### Distance to the site's neighbours, maximum gap near the Fermi level and substitution energy in bismuth-doped crystals

This entry collects distance to the site's neighbours, maximum gap near the Fermi level and substitution energy for 14 bismuth-doped crystals. None of the values is measured: I calculated all of them in the unnamed plane-wave code with PBE.

\begin{tabular}{lrrrrr}
\hline
crystal & crystal structure & defect & mean distance to neighbours (Å) & max. gap near the Fermi level (eV) & substitution energy (eV) \\
\hline
NaSnP & P6\_3mc & Bi-doped, cell of 24 atoms & 2.70 & 0.316 & 0.84 \\
Pb5Se3S2 & C2/m & Bi-doped, cell of 30 atoms & 2.95 & 0.336 & 0.93 \\
Mg4ZnHgSe2S4 & Cm & Bi-doped, cell of 24 atoms & 2.78 & 0.393 & 3.43 \\
HfTiNi2Sn2 & Pmn2\_1 & Bi-doped, cell of 24 atoms & 2.91 & 0.420 & 0.91 \\
TeSe5 & P1 & Bi-doped, cell of 30 atoms & 2.76 & 0.478 & 0.11 \\
GeSnO4 & Cmmm & Bi-doped, cell of 24 atoms & 2.19 & 0.528 & 2.52 \\
Si4GeC5 & P3m1 & Bi-doped, cell of 40 atoms & 2.19 & 1.174 & 6.03 \\
SiC & P6\_3mc & Bi-doped, cell of 32 atoms & 2.18 & 1.257 & 6.49 \\
SrTiO3 & R3m & Bi-doped, cell of 35 atoms & 2.18 & 1.348 & 8.36 \\
Y2Ge2O7 & Fd-3m & Bi-doped, cell of 44 atoms & 2.20 & 1.388 & 3.53 \\
ZrHfGe2O8 & I-4 & Bi-doped, cell of 24 atoms & 2.12 & 2.167 & 3.47 \\
MnAl2O4 & spinel & Bi-doped, cell of 56 atoms & 2.21 & 2.214 & 4.92 \\
SrSnB2O6 & R-3 & Bi-doped, cell of 40 atoms & 2.26 & 2.580 & 2.49 \\
Ca3PbF8 & P4/mmm & Bi-doped, cell of 48 atoms & 2.52 & 4.002 & 2.47 \\
\hline
\end{tabular}

On the whole, the distance to the site's neighbours is smaller where the substitution energy is higher. Bi-doped Pb5Se3S2 has a higher substitution energy than Bi-doped TeSe5 (0.93 eV against 0.11 eV), yet its distance to the site's neighbours is larger: 2.95 Å against 2.76 Å. A mean substitution energy of 1.49 eV for the 3 crystals that contain selenium stands against a mean of 3.82 eV for all others. I find the highest substitution energy for Bi-doped SrTiO3 and the lowest for Bi-doped TeSe5, at 8.36 eV and 0.11 eV respectively. A near match in substitution energy (3.43 eV for Bi-doped Mg4ZnHgSe2S4, 3.47 eV for Bi-doped ZrHfGe2O8) does not bring a match in distance to the site's neighbours, which is 2.78 Å and 2.12 Å respectively. Defect energies in this entry are for neutral defects whose atoms are exchanged with the pure elements.